Results for point defects in crystals that contain tantalum: distance to the site's neighbours and change in volume per atom

Computed values of the distance to the site's neighbours and change in volume per atom are given for 18 point defects in crystals that contain tantalum. We used SevenNet-l3i5 within SevenNet.

```
crystal,crystal structure,defect,mean distance to neighbours (Å),change in volume (%)
Ta3Sn,Pm-3n,12.5% In,3.002,0.14
TaAl3,I4/mmm,"Hg-doped, cell of 36 atoms",2.905,1.14
TaNb3Al12,Pmmm,4.17% Ge,2.840,-0.21
TaNbCoRu5,Immm,"Mn-doped, cell of 32 atoms",2.648,-1.21
TaNb3As2P2,C2,25% Se,2.639,1.20
TiTaN2,P-6,16.7% Bi,2.607,3.13
TaW2CN2,Cm,8.33% P,2.357,2.31
TaNbC2,R-3m,6.25% N,2.291,-0.17
TiTa2C3,I4/mmm,"Zr-doped, cell of 30 atoms",2.289,1.59
TaNbCN,P3m1,11.1% Zr,2.280,0.61
Ta4NbC5,I4/mmm,20% N,2.244,-0.75
Ta2Nb2C3,R3m,"Hf-doped, cell of 28 atoms",2.243,0.98
TaNbC,P3m1,"Sc-doped, cell of 27 atoms",2.235,0.84
TaVC2,R-3m,"Mo-doped, cell of 28 atoms",2.209,-0.20
TaVH,Cm,25% Nb,2.182,0.22
Ta2VN3,P-6,"16.7% Nb, −2.25% biaxial strain in the (0001) plane",2.157,0.14
Ta2O5,Pmmn,5% C,2.088,1.13
CaTa4O11,P6_322,"Nb-doped, cell of 32 atoms",2.016,0.30
```

At 3.002 Å, Ta3Sn with 12.5% In shows the largest distance to the site's neighbours of the set. Nb-doped CaTa4O11 shows the smallest, with 2.016 Å. No systematic dependence of the distance to the site's neighbours on the change in volume per atom appears in these data.